Computed lattice parameter b, Young's modulus and formation energy, crystals of space group Ibam

The table below lists the lattice parameter b, Young's modulus and formation energy of 9 crystals of space group Ibam, which we calculate with PET-OMat-S in UPET.

```
crystal      b (Å)  Young's modulus (GPa)  formation energy (eV/atom)
Sr2ZnP2      12.55                   65.0                       -0.94
Sr2CdP2      12.32                   55.8                       -0.84
Lu2Ru3Si5    12.13                  208.3                       -0.81
Lu2Fe3Si5    11.69                  250.0                       -0.68
Ca2ZnBi2     13.33                   37.0                       -0.60
K2NaAlAs2    15.12                   35.1                       -0.57
K2NaAlP2     14.71                   41.0                       -0.56
Sr2Au3PdGe4  12.86                   59.9                       -0.55
Ta8Ni3Pt      9.86                  211.9                       -0.29
```

The formation energy ranges from -0.94 eV/atom for Sr2ZnP2 to -0.29 eV/atom for Ta8Ni3Pt. We find no clear link between lattice parameter b and formation energy in these data. For the 3 crystals that contain phosphorus, the mean formation energy is -0.78 eV/atom. For all others it is -0.58 eV/atom.